# Crystals that contain yttrium: minimum direct gaps

Here you will find calculated values of the minimum direct gaps for 12 crystals that contain yttrium. The calculations were done with SCAN in VASP 6.6.1. The crystal structures had been relaxed with r2SCAN before these calculations were made. The mean atomic mass needs no calculation. It is given by the formula of each crystal.

| crystal | minimum direct gap (eV) | mean atomic mass (u) |
|---|---|---|
| Y6ScBN8 (P2/m) | 0.738 | 44 |
| Y6ScGaN8 (P2/m) | 0.758 | 48 |
| YAlN2 (P4/nmm) | 0.771 | 36 |
| YScAl2N4 (P2/m) | 1.079 | 30 |
| Y4S3O3 (P2/m) | 1.202 | 50 |
| YH2Cl (P6/mmm) | 1.616 | 32 |
| Y3GaN4 (R-3m) | 1.789 | 49 |
| Y3InN4 (R-3m) | 1.858 | 55 |
| YScAl4N6 (Cm) | 2.119 | 27 |
| Na3YCl6 (Fm-3m) | 4.589 | 37 |
| LuYO3 (P3m1) | 4.690 | 62 |
| Na3YCl6 (P2_1/c) | 5.809 | 37 |

Comparing the mean atomic mass with the minimum direct gap across the table, no clear pattern appears. The largest minimum direct gap in the table belongs to Na3YCl6 (P2_1/c), at 5.809 eV. The smallest belongs to Y6ScBN8, at 0.738 eV.

Some of these crystals exist only on paper, and calculations of this kind do not show which of them can be made.